Point defects in crystals that contain tantalum: calculated distance to the site's neighbours, change in volume per atom and density of states near the Fermi level

This table collects our PBE results for the distance to the site's neighbours, change in volume per atom and density of states near the Fermi level of 6 point defects in crystals that contain tantalum. We run all calculations in VASP 6.6.1.

```
crystal    crystal structure                                         defect  mean distance to neighbours (Å)  change in volume (%)  DOS within 0.4 eV of the Fermi level (states/eV per atom)
TiTaSi2C4               P3m1                                         25% Al                           2.0073                   2.2                                                      0.288
Ta4C3                    R3m                      N-doped, cell of 28 atoms                           2.2089                  -0.3                                                      0.302
Hf6TaC7                 C2/m                                        14.3% B                           2.3664                   1.5                                                      0.177
TaMo                    Cmmm                                       12.5% Mn                           2.7656                  -1.6                                                      0.719
Ta                       bcc                                       3.12% Mo                           2.8191                  -0.3                                                      1.253
Ta2W2Mo                 I4mm  25% Nb, +3% biaxial strain in the (001) plane                           3.0200                  -0.1                                                      0.596
```

- Sorting the rows by density of states near the Fermi level shows that the distance to the site's neighbours mostly grows along with it, so a higher density of states near the Fermi level tends to mean a larger distance to the site's neighbours.
- TiTaSi2C4 with 25% Al and Hf6TaC7 with 14.3% B go against this tendency: TiTaSi2C4 with 25% Al has the higher density of states near the Fermi level (0.288 states/eV per atom against 0.177 states/eV per atom), yet its distance to the site's neighbours is smaller, 2.0073 Å against 2.3664 Å.
- The distance to the site's neighbours ranges from 2.0073 Å for TiTaSi2C4 with 25% Al to 3.0200 Å for Ta2W2Mo with 25% Nb.